# Table: surface energy, density of states near the Fermi level and mean nearest-neighbour distance of films that contain oxygen

Below are 6 films that contain oxygen. For each one, the table gives surface energy, density of states near the Fermi level and mean nearest-neighbour distance. The values come from r2SCAN+D3(BJ)-ATM calculations in the unnamed code.

```
crystal	crystal structure	film	surface energy (J/m²)	DOS within 0.2 eV of the Fermi level (states/eV per atom)	mean nearest-neighbour distance (Å)
IrO2(110)	Pa-3	6.9 Å	2.434	0.61	1.93
Ti4O5(100)	I4/m	13.3 Å	1.715	0.35	2.00
LaTiO3(100)	Pnma	8.4 Å	1.473	0.51	2.03
TiIrO4(100)	Cmmm	6.4 Å	1.471	0.48	1.89
Ba6NO3F2(010)	C2/m	11.7 Å	0.521	0.31	2.60
VO2(110)	P4_2/mnm	12.8 Å	0.515	0.29	1.83
```

The density of states near the Fermi level ranges from 0.29 states/eV per atom for VO2(110) to 0.61 states/eV per atom for IrO2(110). As a rule, a higher density of states near the Fermi level comes with a higher surface energy. The rule is not strict. Compare LaTiO3(100) with Ti4O5(100). LaTiO3(100) has the higher density of states near the Fermi level: 0.51 states/eV per atom against 0.35 states/eV per atom. Its surface energy is lower, though: 1.473 J/m² against 1.715 J/m².